The following values of distance to the site's neighbours, substitution energy and change in volume per atom for 10 copper-doped crystals are calculated, not measured. The calculations used PBE as implemented in the unnamed code.

| crystal | crystal structure | defect | mean distance to neighbours (Å) | substitution energy (eV) | change in volume (%) |
|---|---|---|---|---|---|
| Pt | fcc | Cu-doped, cell of 27 atoms | 2.766 | -0.45 | -0.77 |
| AlNi | R-3m | Cu-doped, +1.6% biaxial strain in the (0001) plane, cell of 32 atoms | 2.660 | 0.56 | 0.49 |
| ZnCd2HgSe4 | Cm | Cu-doped, cell of 32 atoms | 2.461 | 0.68 | -2.36 |
| Co3Mo | P6_3/mmc | Cu-doped, cell of 24 atoms | 2.557 | 0.71 | 0.52 |
| Rb2MnS2 | Ibam | Cu-doped, cell of 30 atoms | 2.412 | 0.78 | -1.51 |
| Ni8Si3Ge5 | Pm | Cu-doped, cell of 32 atoms | 2.490 | 0.98 | -0.68 |
| RuSb2 | Pnnm | Cu-doped, cell of 24 atoms | 2.701 | 1.13 | 0.98 |
| CoPdO2 | R-3m | Cu-doped, cell of 28 atoms | 1.993 | 1.70 | 1.29 |
| Mg2Zn5O7 | R3m | Cu-doped, cell of 42 atoms | 2.011 | 2.53 | -0.11 |
| MgHfSi2O7 | C2 | Cu-doped, cell of 44 atoms | 2.296 | 5.23 | 0.33 |

In terms of substitution energy, Cu-doped MgHfSi2O7 comes top with 5.23 eV and Cu-doped Pt bottom with -0.45 eV. The distance to the site's neighbours and the substitution energy tend to move in opposite directions across the table. Compare Cu-doped RuSb2 and Cu-doped ZnCd2HgSe4: the substitution energy is higher for Cu-doped RuSb2 (1.13 eV as opposed to 0.68 eV), yet the distance to the site's neighbours of Cu-doped RuSb2 is larger, at 2.701 Å against 2.461 Å. Likewise, Cu-doped MgHfSi2O7 has a higher substitution energy than Cu-doped CoPdO2 (5.23 eV and 1.70 eV respectively), although its distance to the site's neighbours, 2.296 Å, is larger than the 1.993 Å found for Cu-doped CoPdO2. Among the 3 crystals that contain oxygen, the substitution energy averages 3.15 eV. Among the remaining crystals it averages 0.63 eV. The defects are neutral, and their energies are for atoms exchanged with the pure elements.